**Results for films with (11-20) faces that contain sulfur: mean nearest-neighbour distance and surface energy**

Calculated with PET-MAD-S 1.6+D3(BJ) in UPET, the mean nearest-neighbour distance and surface energy of 16 films with (11-20) faces that contain sulfur are collected in the table below.

| crystal | crystal structure | film | mean nearest-neighbour distance (Å) | surface energy (J/m²) |
|---|---|---|---|---|
| KBiS2(11-20) | R-3m | 8.2 Å | 2.72 | 0.459 |
| CdHgTeS(11-20) | P3m1 | 8.9 Å | 2.56 | 0.263 |
| Cd2SeS(11-20) | P3m1 | 8.6 Å | 2.51 | 0.466 |
| Zn2Cd3Te3S2(11-20) | R3m | 4.3 Å | 2.49 | 0.312 |
| Sr2SO(11-20) | R-3m | 4.0 Å | 2.45 | 0.758 |
| NaS(11-20) | P6_3/mmc | 4.5 Å | 2.42 | 0.566 |
| ZnCd2SeS2(11-20) | P3m1 | 6.2 Å | 2.40 | 0.608 |
| Zn2TeS(11-20) | R3m | 8.2 Å | 2.36 | 0.432 |
| CdZnS2(11-20) | R3m | 11.8 Å | 2.34 | 0.558 |
| Zn3Se2S(11-20) | P3m1 | 4.0 Å | 2.31 | 0.513 |
| MgZn4SeS4(11-20) | R3m | 7.8 Å | 2.30 | 0.613 |
| ZnAlPS(11-20) | R3m | 13.4 Å | 2.29 | 0.940 |
| ZnS(11-20) | P6_3mc | 9.5 Å | 2.28 | 0.684 |
| Ga2S3(11-20) | R-3c | 9.3 Å | 2.28 | 0.582 |
| ZnGaPS(11-20) | R3m | 3.8 Å | 2.27 | 0.731 |
| Al2CS(11-20) | P3m1 | 6.9 Å | 1.98 | 1.407 |

The largest mean nearest-neighbour distance in the table belongs to KBiS2(11-20) (2.72 Å), the smallest to Al2CS(11-20) (1.98 Å). Crystals with a larger mean nearest-neighbour distance mostly have a lower surface energy. Compared with Zn3Se2S(11-20), Sr2SO(11-20) has the larger mean nearest-neighbour distance (2.45 Å against 2.31 Å), yet its surface energy, at 0.758 J/m² against 0.513 J/m², is higher.